**Calculated values of maximum atomic spin moment and band gap for crystals of space group Amm2**

The table reports maximum atomic spin moment and band gap for 7 crystals of space group Amm2. These values were not measured but calculated, with r2SCAN+rVV10 in the unnamed plane-wave code. The calculations were carried out on structures that had already been relaxed with PBE.

| crystal | max. spin moment of an atom (μB) | band gap (eV) |
|---|---|---|
| TiCo2WO8 | 2.82 | 0.877 |
| Be3CoO4 | 2.39 | 1.088 |
| Fe3CoNiPd | 3.13 | 0.000 |
| HfCo2WO8 | 2.80 | 1.028 |
| Be3CuO4 | 0.61 | 0.000 |
| ZrCo2WO8 | 2.79 | 1.019 |
| Co3PtSi2Ge2 | 0.94 | 0.000 |

No clear relation between maximum atomic spin moment and band gap is apparent in this table. Averaged over the 3 crystals that contain tungsten, the maximum atomic spin moment is 2.80 μB. For the other crystals, the average is 1.77 μB.